### Table of maximum shift of a host atom and gap between filled and empty levels across point defects in crystals that contain sulfur

The following table gives calculated maximum shift of a host atom and gap between filled and empty levels for 8 point defects in crystals that contain sulfur. The calculations used PBE and were carried out in GPAW.

```
crystal       crystal structure                                            defect  max. shift of a host atom (Å)  gap between filled and empty levels (eV)
Ba3Se2S                   P-6m2                 Se interstitial, cell of 37 atoms                          1.317                                       1.6
WSeS                          –                S vacancy, sheet, cell of 35 atoms                          0.096                                       1.2
Pt4SeS7                       –  S vacancy (site 3 of 3), sheet, cell of 35 atoms                          0.061                                       0.8
HfSeS                         –         Se-on-S antisite, sheet, cell of 36 atoms                          0.024                                       0.7
K2Pt4Se3S3                   Cm        Pt vacancy (site 3 of 3), cell of 23 atoms                          0.633                                       0.1
Ga2TeS2                  I4_1md                 Li interstitial, cell of 31 atoms                          0.096                                       0.0
Cu6Hg3As4S12                 R3  As-on-S antisite (site 4 of 4), cell of 25 atoms                          0.213                                       0.0
NaLiS2                     P3m1        Li vacancy (site 3 of 4), cell of 47 atoms                          0.159                                       0.0
```

For the 5 crystals that contain selenium, the mean gap between filled and empty levels comes to 0.9 eV. For all others it comes to 0.0 eV. Knowing the gap between filled and empty levels of a crystal in this set does not tell you much about its maximum shift of a host atom.